### How crystals that contain cadmium compare in volume per atom and density

For 7 crystals that contain cadmium, we calculated the volume per atom and density. The calculations used PET-OMat-S and were carried out in UPET. No calculation was needed for the mean atomic mass. The chemical formula fixes it.

<table>
<tr><th>crystal</th><th>structure</th><th>volume per atom (Å³)</th><th>mean atomic mass (u)</th><th>density (g/cm³)</th></tr>
<tr><td>ZnCr4CdS8</td><td>F-43m</td><td>18.8</td><td>45.88</td><td>4.042</td></tr>
<tr><td>CdGeP2</td><td>R3m</td><td>23.9</td><td>61.75</td><td>4.296</td></tr>
<tr><td>Mn2CdHgS4</td><td>P3m1</td><td>24.4</td><td>68.89</td><td>4.692</td></tr>
<tr><td>CdGeSn4Se3S3</td><td>P2/m</td><td>25.0</td><td>82.75</td><td>5.495</td></tr>
<tr><td>Cd4Se3S</td><td>R3m</td><td>28.9</td><td>89.83</td><td>5.156</td></tr>
<tr><td>Cd3HgSe2S2</td><td>Cm</td><td>28.2</td><td>94.99</td><td>5.591</td></tr>
<tr><td>Zn2CdSb2</td><td>P-3m1</td><td>25.0</td><td>97.34</td><td>6.472</td></tr>
</table>

There is a clear tendency here. The mean atomic mass is usually higher when the volume per atom is larger. The tendency does not hold for Cd4Se3S and Zn2CdSb2. Of the two, Cd4Se3S has the larger volume per atom, at 28.9 Å³ compared with 25.0 Å³. But its mean atomic mass of 89.83 u is lower than the 97.34 u of Zn2CdSb2. Crystals that contain selenium number 3 here. They have a mean volume per atom of 27.4 Å³, while the others have one of 23.0 Å³. Whether all of these crystals can be made is a question these calculations leave open. Some exist only on paper.